**Table of gap between filled and empty levels and maximum atomic spin moment for point defects in crystals that contain phosphorus**

Each row holds one of 15 point defects in crystals that contain phosphorus. The columns give the gap between filled and empty levels and maximum atomic spin moment, calculated with HSEsol in VASP 6.6.1. These calculations start from structures relaxed with PBEsol.

| crystal | crystal structure | defect | gap between filled and empty levels (eV) | max. spin moment of an atom (μB) |
|---|---|---|---|---|
| Cd2PI | P3m1 | Cd vacancy (4-fold site), cell of 35 atoms | 0.000 | 0.23 |
| KNiPS4 | P4_2/mnm | Ba-doped, cell of 28 atoms | 0.000 | 0.47 |
| Ti4PbP6O24 | R-3 | Ti vacancy (site 2 of 2), cell of 34 atoms | 0.000 | 0.63 |
| In6AsP5 | C222 | 10% Ge | 0.000 | 0.19 |
| Al5Sb2P3 | I-4m2 | 4% Zn | 0.000 | 0.04 |
| Al4Sb3P | P-43m | Sb interstitial, cell of 33 atoms | 0.055 | 0.12 |
| AlInP2 | P3m1 | Si-doped, cell of 36 atoms | 0.082 | 0.12 |
| ScInPN | R3m | P vacancy, cell of 27 atoms | 0.082 | 0.36 |
| Al2AsP | P3m1 | H interstitial, cell of 37 atoms | 0.120 | 0.05 |
| Al3Tl3SbAs2P3 | P31m | Tl vacancy (next to 3 P and 1 Sb), cell of 35 atoms | 0.194 | 0.32 |
| BP | wurtzite | P vacancy, cell of 47 atoms | 0.540 | 0.30 |
| NaPF6 | R-3 | P vacancy, cell of 31 atoms | 0.574 | 0.77 |
| BaSrPI | R3m | Ba vacancy, cell of 27 atoms | 0.708 | 0.23 |
| In2AsP | P3m1 | P-on-In antisite (next to 1 As and 3 P), cell of 36 atoms | 0.727 | 0.00 |
| FePS3 | – | P vacancy, sheet, cell of 29 atoms | 1.061 | 0.58 |

Knowing the maximum atomic spin moment of a crystal here gives no clear hint about its gap between filled and empty levels.